Listed are 6 crystals of space group P-3m1 and their minimum direct gaps. The calculations used HSE06@PBE and were carried out in GPAW. Before these calculations, the structures had been relaxed with PBEsol. The mean atomic mass is not a calculated result. It follows from the chemical formula.

\begin{tabular}{lrr}
\hline
crystal & mean atomic mass (u) & minimum direct gap (eV) \\
\hline
BaNa2MgP2O8 & 28.40 & 6.894 \\
Pb3Te2Se & 159.30 & 0.864 \\
LaLuO3 & 72.38 & 5.482 \\
Mg2ZnS3 & 35.03 & 3.284 \\
SrMg2Bi2 & 110.84 & 1.178 \\
Cs5RbCl6 & 80.23 & 6.331 \\
\hline
\end{tabular}

The mean atomic mass mostly runs against the minimum direct gap. A larger minimum direct gap usually comes with a lower mean atomic mass. Compare Cs5RbCl6 with Mg2ZnS3. With 6.331 eV against 3.284 eV, Cs5RbCl6 has the larger minimum direct gap. Its mean atomic mass, however, is higher, at 80.23 u against 35.03 u. Among these crystals, BaNa2MgP2O8 has the largest minimum direct gap (6.894 eV) and Pb3Te2Se the smallest minimum direct gap (0.864 eV).